Entries: 8 point defects in crystals that contain tantalum. Columns: distance to the site's neighbours, change in volume per atom and density of states near the Fermi level, as calculated with HSE06 in the unnamed plane-wave code.

| crystal | crystal structure | defect | mean distance to neighbours (Å) | change in volume (%) | DOS within 0.4 eV of the Fermi level (states/eV per atom) |
|---|---|---|---|---|---|
| TaN | WC type | V-doped, cell of 36 atoms | 2.20 | −1.04 | 0.03 |
| TaC | rock salt | Ag-doped, cell of 54 atoms | 2.34 | 0.66 | 0.23 |
| TaCo3 | Cu3Au type | 25% W | 2.50 | −1.03 | 0.45 |
| TaV2 | cubic Laves | Ti-doped, cell of 24 atoms | 2.58 | 0.93 | 1.06 |
| TaPd3 | I4/mmm | Ag-doped, cell of 36 atoms | 2.80 | 0.42 | 0.28 |
| TaAl3 | I4/mmm | 20% Zr | 2.86 | 2.08 | 0.18 |
| Ta | bcc | 6.25% Y | 3.00 | 2.97 | 1.09 |
| Ta2Si | I4/mcm | Hf-doped, cell of 24 atoms | 3.03 | 0.85 | 0.42 |

Crystals with a larger change in volume per atom mostly have a larger distance to the site's neighbours. Not every pair follows this. For TaAl3 with 20% Zr the change in volume per atom is 2.08 %, for Hf-doped Ta2Si it is 0.85 %, yet the distance to the site's neighbours of TaAl3 with 20% Zr, at 2.86 Å, is smaller than the 3.03 Å of Hf-doped Ta2Si. The distance to the site's neighbours spans 2.20 Å (V-doped TaN) to 3.03 Å (Hf-doped Ta2Si).